Listed here are 13 crystals of four elements and their effective hole mass, volume per atom and effective electron mass, each value calculated by VASP with r2SCAN.

| crystal | structure | hole mass (mₑ) | volume per atom (Å³) | electron mass (mₑ) |
|---|---|---|---|---|
| ScAlB2N4 | P3m1 | 0.812 | 9.08 | 1.25 |
| TaNbAl2O8 | Immm | 1.636 | 10.32 | 0.94 |
| Ti4CoIr3Sb4 | P-43m | 0.584 | 18.69 | 0.71 |
| Ba3SrCa2O6 | P-62m | 1.000 | 17.61 | 0.66 |
| TlPbI2Br | Pmmm | 0.380 | 43.09 | 0.61 |
| K2NaAsCl6 | Fm-3m | 2.296 | 27.27 | 0.56 |
| Al3Ga2P4N | Imm2 | 0.410 | 18.09 | 0.44 |
| Al4B3As6N | R3m | 0.303 | 17.15 | 0.24 |
| In2CdSe2S2 | C2 | 0.409 | 27.78 | 0.18 |
| Zn4TeSeS2 | P3m1 | 0.328 | 22.51 | 0.17 |
| Al2In4Sb3As3 | C2 | 0.101 | 29.60 | 0.05 |
| Ga2In3As3P2 | R3m | 0.123 | 25.09 | 0.04 |
| MgIn2SnAs4 | P1 | 0.094 | 28.05 | 0.03 |

The largest effective electron mass belongs to ScAlB2N4 (1.25 mₑ), the smallest effective electron mass to MgIn2SnAs4 (0.03 mₑ). Crystals with a larger effective electron mass mostly have a larger effective hole mass, with some exceptions. ScAlB2N4 and K2NaAsCl6 go against this: ScAlB2N4 has the larger effective electron mass (1.25 mₑ against 0.56 mₑ) but the smaller effective hole mass (0.812 mₑ against 2.296 mₑ). The 4 crystals that contain indium have a mean effective electron mass of 0.07 mₑ, the rest 0.62 mₑ.